For 15 crystals that contain copper we compute the longitudinal speed of sound and Debye temperature with MACE-MPA-0 in MACE 0.3.16. The table gives the values. Unlike the other columns, the mean atomic mass results from the formula alone.

| crystal | longitudinal speed of sound (km/s) | mean atomic mass (u) | elastic Debye temperature (K) |
|---|---|---|---|
| Al3Cu3AgPt5 (P2/m) | 4.6 | 112.90 | 317 |
| Cu3Pt (Cu3Au type) | 4.3 | 96.43 | 306 |
| In2Ni3Cu (P-6m2) | 4.4 | 78.21 | 304 |
| Mn5CuSe6 (R-3) | 3.8 | 67.67 | 228 |
| CdCu2GeSe2S2 (C2) | 4.2 | 66.77 | 248 |
| NiCu3 (Cu3Au type) | 4.9 | 62.33 | 364 |
| Co3NiCu2 (Cm) | 5.7 | 60.43 | 460 |
| Co2NiCu (P-6m2) | 5.7 | 60.03 | 444 |
| Co2Ni3Cu (Cm) | 5.8 | 59.58 | 460 |
| CuPSe (Pnma) | 4.0 | 57.83 | 239 |
| TiAl2Cu (P4/mmm) | 7.0 | 41.34 | 551 |
| Mg2CdCu3O6 (Cm) | 5.3 | 37.30 | 316 |
| MgCu5O6 (Cm) | 5.4 | 36.50 | 268 |
| MgCuO2 (P3m1) | 6.2 | 29.96 | 384 |
| LiCuH2 (I-42d) | 5.1 | 18.13 | 447 |

Among the crystals, TiAl2Cu reaches the highest longitudinal speed of sound with 7.0 km/s, while Mn5CuSe6 shows the lowest longitudinal speed of sound with 3.8 km/s. In most cases a higher longitudinal speed of sound comes with a higher Debye temperature. A comparison of MgCu5O6 and Al3Cu3AgPt5 runs against this tendency. MgCu5O6 has the higher longitudinal speed of sound of the two (5.4 km/s against 4.6 km/s), while its Debye temperature (268 K) is lower than that of Al3Cu3AgPt5 (317 K). We do not establish here that all of these crystals can be made. Some of them exist only on paper.